Calculated shear modulus and formation energy of crystals that contain oxygen

The shear modulus and formation energy of 9 crystals that contain oxygen are listed in the table below. All values were calculated at the PBEsol level with VASP 6.6.1. It should be kept in mind that such calculations give no indication of whether every one of these crystals can be synthesized. Some are known only on paper.

```
crystal            shear modulus (GPa)  formation energy (eV/atom)
Ga2Cd3O6 (R3m)                   17.70                      -1.340
GeCO4 (I-4)                      38.32                      -1.397
BaMoP2O8 (P-3m1)                 41.62                      -2.441
PbTiO3 (P4mm)                    46.75                      -2.417
CdGeO3 (R-3)                     55.20                      -1.548
GaCuO2 (R-3m)                    61.38                      -1.407
MgSc4CdO8 (F-43m)                64.70                      -3.143
Rb2BiAsO6 (Fm-3m)                83.59                      -1.184
GeSnO4 (Cmmm)                   105.38                      -1.736
```

Among the crystals considered, Rb2BiAsO6 has the highest formation energy, at -1.184 eV/atom, while the lowest formation energy, -3.143 eV/atom, is obtained for MgSc4CdO8. The shear modulus does not vary in any systematic way with the formation energy for these crystals.